Computed net spin moment per atom and mean nearest-neighbour distance of crystals that contain cobalt

This table holds net spin moment per atom and mean nearest-neighbour distance of 18 crystals that contain cobalt. None of it is measured. I calculated everything with PBEsol in VASP. The mean atomic mass column comes straight from the formula. Whether each of these crystals can be made is open. Calculations of this kind do not answer it, and some crystals are purely theoretical.

```
crystal            net moment per atom (μB)  mean nearest-neighbour distance (Å)  mean atomic mass (u)
Co4SiGe3 (Im-3m)                        0.3                                 2.47                    60
Mn3FeCo4P4 (Pm)                         0.9                                 2.21                    48
Fe2CoCu (I4/mmm)                        1.7                                 2.46                    59
TaCo5CuRu (Pmm2)                        0.8                                 2.49                    80
DyFeCo4 (P-6m2)                         2.1                                 2.46                    76
FeCoPb2O6 (Fm-3m)                       0.5                                 2.06                    63
CoNi9Pt2 (P4/mmm)                       0.7                                 2.48                    81
MgCo4O5 (I-4)                           1.2                                 1.91                    34
Ca4CoNiO6 (C2/m)                        0.2                                 2.01                    31
EuCo3Ag2 (P6/mmm)                       1.8                                 2.62                    91
MnFe2CoB2 (Cmm2)                        0.8                                 2.10                    41
RbKCo2O3 (R-3m)                         0.4                                 2.09                    41
Co3Ni3Cu2 (P4mm)                        0.8                                 2.45                    60
Fe3Co2Ni6Pt (Pm)                        1.3                                 2.44                    69
GdCo5 (P6/mmm)                          2.3                                 2.47                    75
Co3NiSn2 (Amm2)                         0.4                                 2.55                    79
CoAgW4 (R-3m)                           0.1                                 2.43                   150
MnFeCoNi5 (Pmmm)                        1.3                                 2.45                    58
```

The mean atomic mass and the mean nearest-neighbour distance tend to rise together in this table. Compare CoAgW4 and Co4SiGe3. The mean atomic mass of CoAgW4 is higher (150 u against 60 u), but its mean nearest-neighbour distance, 2.43 Å, is smaller than that of Co4SiGe3, 2.47 Å. The mean nearest-neighbour distance is largest for EuCo3Ag2, with 2.62 Å, and smallest for MgCo4O5, with 1.91 Å.